For 11 crystals that contain zinc, the volume per atom and density were calculated with PBE using Quantum ESPRESSO 7.5. The results are collected in the following table. Unlike the other columns, the mean atomic mass is not obtained from the calculations but from the composition. Not all of the crystals considered need be obtainable in practice. Calculations of this kind do not decide the matter, and some exist only on paper.

\begin{tabular}{lrrr}
\hline
crystal & mean atomic mass (u) & volume per atom (Å³) & density (g/cm³) \\
\hline
NbV2Zn (Ama2) & 65 & 14.80 & 7.30 \\
ZnNiB (Pmn2\_1) & 45 & 10.86 & 6.88 \\
ZnCdTe2 (Pmn2\_1) & 108 & 32.83 & 5.47 \\
ZnAu4 (R-3m) & 171 & 17.36 & 16.32 \\
Zn2CdS3 (P3m1) & 57 & 22.02 & 4.26 \\
Zn2PbAsP (P4mm) & 89 & 24.01 & 6.14 \\
CsLiZnF4 (P4/mmm) & 40 & 17.16 & 3.89 \\
Mn3Zn2Al (P4/mmm) & 54 & 13.43 & 6.65 \\
Zn3CuAg (P3m1) & 74 & 16.20 & 7.53 \\
ZnHgO2 (P-4m2) & 74 & 15.06 & 8.21 \\
MgZnAl4O8 (F-43m) & 23 & 9.77 & 3.95 \\
\hline
\end{tabular}

In most cases, a crystal with a larger volume per atom also has a higher mean atomic mass. CsLiZnF4 and NbV2Zn run against this tendency. CsLiZnF4 has the larger volume per atom of the two (17.16 Å³ against 14.80 Å³), yet its mean atomic mass is lower (40 u against 65 u).